# Nitrogen vacancies, with outward shift of the neighbours and defect formation energy

Given below are outward shift of the neighbours and defect formation energy of 19 nitrogen vacancies, as calculated with PET-OMAD-S using UPET 0.3.1.

```json
[
  {"crystal": "AlGa6P4N3", "crystal structure": "R3m", "defect": "N vacancy (site 2 of 3), cell of 55 atoms", "mean outward shift of neighbours (Å)": 0.00, "defect formation energy (eV)": 2.4},
  {"crystal": "Hf3TiC2N2", "crystal structure": "P4mm", "defect": "N vacancy (next to 2 Hf and 4 Ti), cell of 31 atoms", "mean outward shift of neighbours (Å)": 0.10, "defect formation energy (eV)": 3.2},
  {"crystal": "TiN", "crystal structure": "I4/mmm", "defect": "N vacancy, +3% biaxial strain in the (001) plane, cell of 31 atoms", "mean outward shift of neighbours (Å)": 0.09, "defect formation energy (eV)": -1.1},
  {"crystal": "MoN", "crystal structure": "P6_3mc", "defect": "N vacancy (site 2 of 2), cell of 31 atoms", "mean outward shift of neighbours (Å)": -0.01, "defect formation energy (eV)": 2.2},
  {"crystal": "Si2GeN4", "crystal structure": "Imma", "defect": "N vacancy (next to 2 Ge and 2 Si), cell of 27 atoms", "mean outward shift of neighbours (Å)": 0.00, "defect formation energy (eV)": 3.3},
  {"crystal": "Zr3Hf2N5", "crystal structure": "C2/m", "defect": "N vacancy (site 3 of 3), cell of 29 atoms", "mean outward shift of neighbours (Å)": 0.04, "defect formation energy (eV)": 3.2},
  {"crystal": "Sc3Ga2InN6", "crystal structure": "Cm", "defect": "N vacancy (site 2 of 6), cell of 23 atoms", "mean outward shift of neighbours (Å)": 0.01, "defect formation energy (eV)": 1.8},
  {"crystal": "AlIn2N3", "crystal structure": "Imm2", "defect": "N vacancy (next to 1 Al), cell of 29 atoms", "mean outward shift of neighbours (Å)": 0.20, "defect formation energy (eV)": 1.6},
  {"crystal": "HfTi4N5", "crystal structure": "R-3m", "defect": "N vacancy (site 1 of 3), cell of 39 atoms", "mean outward shift of neighbours (Å)": 0.04, "defect formation energy (eV)": 3.1},
  {"crystal": "ZrHf4N5", "crystal structure": "I4/m", "defect": "N vacancy (next to 4 Hf and 2 Zr), cell of 29 atoms", "mean outward shift of neighbours (Å)": 0.02, "defect formation energy (eV)": 3.2},
  {"crystal": "ZrTi2N3", "crystal structure": "P-3m1", "defect": "N vacancy (next to 6 Ti), cell of 23 atoms", "mean outward shift of neighbours (Å)": 0.08, "defect formation energy (eV)": 2.8},
  {"crystal": "ZrTi5N6", "crystal structure": "P-3m1", "defect": "N vacancy (site 1 of 3), cell of 47 atoms", "mean outward shift of neighbours (Å)": 0.05, "defect formation energy (eV)": 3.0},
  {"crystal": "HfTi3C2N2", "crystal structure": "Pmmm", "defect": "N vacancy (next to 2 Hf and 4 Ti), cell of 31 atoms", "mean outward shift of neighbours (Å)": 0.07, "defect formation energy (eV)": 3.3},
  {"crystal": "Sc3In2N5", "crystal structure": "C2/m", "defect": "N vacancy (next to 4 In and 2 Sc), cell of 29 atoms", "mean outward shift of neighbours (Å)": -0.02, "defect formation energy (eV)": 1.7},
  {"crystal": "Sc2AlGaN4", "crystal structure": "R3m", "defect": "N vacancy (next to 6 Sc), cell of 31 atoms", "mean outward shift of neighbours (Å)": 0.05, "defect formation energy (eV)": 4.4},
  {"crystal": "TaN", "crystal structure": "NiAs type", "defect": "N vacancy, cell of 35 atoms", "mean outward shift of neighbours (Å)": 0.02, "defect formation energy (eV)": 3.0},
  {"crystal": "AlGaAsN", "crystal structure": "P3m1", "defect": "N vacancy, cell of 35 atoms", "mean outward shift of neighbours (Å)": -0.13, "defect formation energy (eV)": 1.7},
  {"crystal": "Sc3GaIn4N8", "crystal structure": "P3m1", "defect": "N vacancy (site 7 of 8), cell of 47 atoms", "mean outward shift of neighbours (Å)": 0.05, "defect formation energy (eV)": 3.8},
  {"crystal": "Sc3AlN4", "crystal structure": "C2/m", "defect": "N vacancy (next to 2 Al and 4 Sc), cell of 47 atoms", "mean outward shift of neighbours (Å)": 0.09, "defect formation energy (eV)": 3.5}
]
```

The outward shift of the neighbours and the defect formation energy vary independently of each other in this set, as far as can be seen. The N vacancy in Sc2AlGaN4 has the highest defect formation energy in the table, at 4.4 eV. The N vacancy in TiN has the lowest, at -1.1 eV. The defects are neutral. Their energies are for atoms exchanged with the pure elements.